This table gives calculated values of the surface energy, band gap, electron affinity and mean nearest-neighbour distance for 9 films with (101) faces. The calculations used r2SCAN as implemented in VASP 6.6.1.

| crystal | crystal structure | film | surface energy (J/m²) | band gap (eV) | electron affinity (eV) | mean nearest-neighbour distance (Å) |
|---|---|---|---|---|---|---|
| NaMgSb(101) | P4/nmm | 11.8 Å | 0.7 | 0.9 | 3.95 | 2.9369 |
| Na4SeS(101) | P4/mmm | 7.7 Å | 0.3 | 2.8 | 1.36 | 2.8172 |
| Cu2HgI4(101) | I-42m | 16.2 Å | 0.1 | 1.1 | 4.24 | 2.6010 |
| Bi2SeO2(101) | I4/mmm | 11.1 Å | 0.4 | 1.8 | 3.00 | 2.3420 |
| PtS(101) | P4_2/mmc | 9.0 Å | 0.9 | 0.6 | 5.06 | 2.2718 |
| ZnGa2S4(101) | I-42m | 14.0 Å | 0.6 | 2.4 | 4.16 | 2.2465 |
| SnO2(101) | rutile | 8.0 Å | 1.8 | 1.2 | 6.25 | 2.0298 |
| CaWO4(101) | I4_1/a | 14.2 Å | 0.7 | 4.6 | 1.82 | 1.8917 |
| TeO2(101) | P4_12_12 | 12.2 Å | 0.4 | 3.0 | 3.29 | 1.8848 |

As a rule, a larger electron affinity goes with a smaller band gap, though the pattern is not strict. SnO2(101) and NaMgSb(101) go against this tendency. The electron affinity of SnO2(101) is larger (6.25 eV against 3.95 eV), while its band gap is larger: 1.2 eV against 0.9 eV. Among these crystals, the band gap is largest for CaWO4(101) and smallest for PtS(101), at 4.6 eV and 0.6 eV respectively.